### Point defects in crystals that contain platinum: change in volume per atom and distance to the site's neighbours

The table below lists the change in volume per atom and distance to the site's neighbours of 8 point defects in crystals that contain platinum, all calculated with PBEsol in the unnamed code.

```
crystal      crystal structure                      defect  change in volume (%)  mean distance to neighbours (Å)
NaPt3B                  P6/mmm                    16.7% Se                   4.5                             2.35
Cu3Pt               Cu3Au type                      25% Fe                  -1.5                             2.55
Ni3PtSi2Ge2                 Pm                    8.33% Cu                   0.7                             2.62
FeNi2Pt                   Cmmm                    6.25% Pd                   1.3                             2.62
In2Pt             antifluorite  Co-doped, cell of 24 atoms                  -1.4                             2.65
PtS                     P4_2/m                    12.5% Bi                   5.3                             2.68
NiPt3               Cu3Au type  Mn-doped, cell of 32 atoms                   0.4                             2.71
PtI2                       P-1  Bi-doped, cell of 36 atoms                   2.3                             3.05
```

The distance to the site's neighbours and the change in volume per atom do not appear to be related in any clear way for these crystals. The distance to the site's neighbours is largest for Bi-doped PtI2, at 3.05 Å, and smallest for NaPt3B with 16.7% Se, at 2.35 Å.